We calculated the band gap and effective electron mass of 10 crystals that contain yttrium with PBE in the unnamed plane-wave code and list the results below.

<table>
<tr><th>crystal</th><th>structure</th><th>band gap (eV)</th><th>electron mass (mₑ)</th></tr>
<tr><td>LaYAl2O6</td><td>R32</td><td>4.5</td><td>1.3</td></tr>
<tr><td>LaY2GaO6</td><td>P3m1</td><td>1.9</td><td>0.6</td></tr>
<tr><td>LuYSc2O6</td><td>P4/mmm</td><td>2.5</td><td>0.5</td></tr>
<tr><td>La2YAl3O9</td><td>P-3m1</td><td>3.2</td><td>0.5</td></tr>
<tr><td>LaYAl2O6</td><td>P-3m1</td><td>3.4</td><td>0.4</td></tr>
<tr><td>YAlGa2N4</td><td>R3m</td><td>0.9</td><td>0.3</td></tr>
<tr><td>Y3ScAl2N6</td><td>C2</td><td>0.7</td><td>0.3</td></tr>
<tr><td>Y2Sc3In3N8</td><td>Cmm2</td><td>1.3</td><td>0.2</td></tr>
<tr><td>Y2Sc2AlIn3N8</td><td>P2</td><td>1.1</td><td>0.2</td></tr>
<tr><td>YInN2</td><td>I4/mmm</td><td>0.6</td><td>0.1</td></tr>
</table>

Crystals with a larger effective electron mass tend to have a larger band gap as well. One departure from this trend concerns LaY2GaO6 and LaYAl2O6 (P-3m1). Although the effective electron mass of LaY2GaO6 is larger (0.6 mₑ versus 0.4 mₑ), its band gap is smaller (1.9 eV versus 3.4 eV).